### Computed band gap and density for crystals of space group F-43m

For 13 crystals of space group F-43m, the band gap and density were calculated with LDA using CP2K, and the results are given in the following table. The mean atomic mass was determined from the chemical formula and not from the calculations.

```
crystal     band gap (eV)  density (g/cm³)  mean atomic mass (u)
SiCO4                 6.7             2.19                  17.3
ZrSiO4                4.9             2.22                  30.6
MgZnAl4O8             4.6             4.18                  23.3
MgSc4ZnO8             3.6             4.10                  28.4
ZnIn4CdO8             1.1             6.93                  54.6
CsRbTeI6              0.8             4.96                 123.0
Zn8SeS6O              0.5             4.65                  50.6
Si8Ge7C               0.0             4.06                  46.6
Ni2CuSn               0.0             9.95                  74.9
Zn2InHg               0.0             9.61                 111.5
Zn2HgPb               0.0            10.92                 134.6
CsKInAgBr6            0.0             4.68                  87.4
MgIn4CuS8             0.0             4.55                  57.4
```

On the whole, where the band gap was larger, the mean atomic mass was lower. One exception was CsRbTeI6, whose band gap of 0.8 eV was larger than the 0.0 eV of Si8Ge7C, while its mean atomic mass, 123.0 u, was higher than that of Si8Ge7C, 46.6 u. The band gaps obtained here with LDA were likely to underestimate the measured ones, as is typical for this method.